Below are substitution energy, change in volume per atom and distance to the site's neighbours of 7 zinc-doped crystals. We calculated them with SevenNet at the SevenNet-l3i5 level.

| crystal | crystal structure | defect | substitution energy (eV) | change in volume (%) | mean distance to neighbours (Å) |
|---|---|---|---|---|---|
| AlBO3 | R-3c | Zn-doped, cell of 40 atoms | 5.9 | 3.051 | 1.80 |
| Ga3InN4 | P-43m | Zn-doped, cell of 32 atoms | 0.2 | −1.645 | 2.05 |
| GaTe | NiAs type | Zn-doped, cell of 36 atoms | 0.0 | −0.521 | 2.93 |
| Al8Cu3Ru | C222 | Zn-doped, cell of 36 atoms | 0.8 | 1.039 | 2.63 |
| InSb | zinc blende | Zn-doped, cell of 32 atoms | 0.0 | −1.641 | 2.67 |
| MnB2 | P6/mmm | Zn-doped, cell of 24 atoms | 2.1 | 3.247 | 2.36 |
| GaCuTe2 | I-42d | Zn-doped, +2% biaxial strain in the (001) plane, cell of 32 atoms | −0.5 | 0.720 | 2.68 |

A higher substitution energy mostly goes with a smaller distance to the site's neighbours here. Compare Zn-doped GaTe (substitution energy 0.0 eV, distance to the site's neighbours 2.93 Å) with Zn-doped GaCuTe2 (substitution energy −0.5 eV, distance to the site's neighbours 2.68 Å). Here the crystal with the higher substitution energy has the larger distance to the site's neighbours. Of all entries, Zn-doped GaTe has the largest distance to the site's neighbours, 2.93 Å. Zn-doped AlBO3 has the smallest one, 1.80 Å. No charged defects are considered. Each energy is for atoms exchanged with the pure elements.